Effective electron mass and minimum direct gap, calculated for crystals that contain gallium

Listed below are effective electron mass and minimum direct gap of 7 crystals that contain gallium. All values were calculated with PBE+D4 using CP2K 2026.2. The structures used here had been relaxed with PBE.

```
crystal     structure  electron mass (mₑ)  minimum direct gap (eV)
Al2GaInO6          Cm               0.293                    2.579
Ga3AlN4          R-3m               0.257                    1.376
AlGa2InO6          Cm               0.230                    1.708
AlGa2InO6          R3               0.230                    2.548
Al2Ga5InN8         Cm               0.176                    1.623
Ga2InAsP2        Imm2               0.042                    0.435
Ga3As2P          Imm2               0.035                    0.528
```

Minimum direct gap and effective electron mass tend to rise together in this table. An exception is AlGa2InO6 (Cm). Its minimum direct gap, 1.708 eV, is larger than that of Ga3AlN4, 1.376 eV, but its effective electron mass, 0.230 mₑ, is smaller than the 0.257 mₑ of Ga3AlN4. Split by whether they contain oxygen, the crystals give mean effective electron masses of 0.251 mₑ for the 3 that do and 0.128 mₑ for the others. Not all of these crystals are necessarily possible to make, which these calculations cannot show, and some exist only on paper.